For 13 crystals that contain silicon, the bulk modulus and volume per atom given here were calculated with PBEsol, using VASP.

| crystal | structure | bulk modulus (GPa) | volume per atom (Å³) |
|---|---|---|---|
| HfSi5N8 | R-3m | 268.7 | 9.2 |
| SiGe2SnO8 | Immm | 223.1 | 9.7 |
| LuYSi2O7 | C2 | 150.7 | 12.6 |
| Si2PbC3 | P3m1 | 167.0 | 12.7 |
| W2MoSi6 | C222 | 230.5 | 13.3 |
| Mo6SiGe | Pm-3 | 263.3 | 14.6 |
| Si5C | Imm2 | 116.1 | 16.2 |
| Ti4Pt4SiGe3 | P-43m | 171.4 | 17.1 |
| HfTaSi | Pnma | 181.7 | 17.2 |
| SiGe | rock salt | 92.3 | 17.4 |
| Si5Ge2C | P-42m | 103.5 | 17.7 |
| Si11Sn | P-4m2 | 87.6 | 21.1 |
| SiGe7 | P-43m | 71.9 | 22.7 |

The bulk modulus is highest for HfSi5N8 and lowest for SiGe7, with values of 268.7 GPa and 71.9 GPa. Crystals with a higher bulk modulus mostly have a smaller volume per atom. Mo6SiGe goes against this trend. Its bulk modulus is higher than that of LuYSi2O7, 263.3 GPa against 150.7 GPa. Yet its volume per atom is larger, 14.6 Å³ against 12.6 Å³. HfTaSi and Si2PbC3 form a further exception. The bulk modulus of HfTaSi is higher (181.7 GPa versus 167.0 GPa), while its volume per atom (17.2 Å³) is larger than that of Si2PbC3 (12.7 Å³).